This table holds mean nearest-neighbour distance, minimum direct gap and refractive index for 16 crystals that contain fluorine. The values come from PBEsol calculations run in the unnamed plane-wave code.

| crystal | structure | mean nearest-neighbour distance (Å) | minimum direct gap (eV) | long-wavelength refractive index |
|---|---|---|---|---|
| SrCuTeF | P4/nmm | 2.559 | 1.43 | 2.633 |
| SrF2 | P-62m | 2.478 | 6.82 | 1.574 |
| PbF2 | Pnma | 2.424 | 4.46 | 1.924 |
| Cs2PtCl3F3 | Fmm2 | 2.390 | 2.01 | 1.670 |
| Cs2LiLaF6 | Fm-3m | 2.372 | 6.80 | 1.581 |
| SrCa2F6 | P-3m1 | 2.349 | 7.21 | 1.521 |
| CaF2 | Pnnm | 2.242 | 6.84 | 1.460 |
| CaF2 | rutile | 2.242 | 6.83 | 1.460 |
| K2TiF6 | P-3m1 | 2.080 | 5.02 | 1.526 |
| K2NaAlF6 | Fm-3m | 2.073 | 7.03 | 1.423 |
| RbSbF6 | R-3 | 2.042 | 5.10 | 1.433 |
| ScInF6 | R-3 | 2.017 | 5.96 | 1.497 |
| CaSnF6 | Fm-3m | 2.009 | 5.65 | 1.389 |
| AgBF4 | Cmcm | 1.589 | 3.13 | 1.487 |
| NaBF4 | Cmcm | 1.558 | 8.19 | 1.335 |
| LiBF4 | Cmcm | 1.496 | 8.57 | 1.351 |

The highest refractive index in the table belongs to SrCuTeF, at 2.633. At the other end is NaBF4, with 1.335. In most pairs, the crystal with the higher refractive index also has the larger mean nearest-neighbour distance. Compare AgBF4 with K2NaAlF6. With 1.487, AgBF4 has a higher refractive index than K2NaAlF6 (1.423), and still its mean nearest-neighbour distance of 1.589 Å is smaller than that of K2NaAlF6, which is 2.073 Å.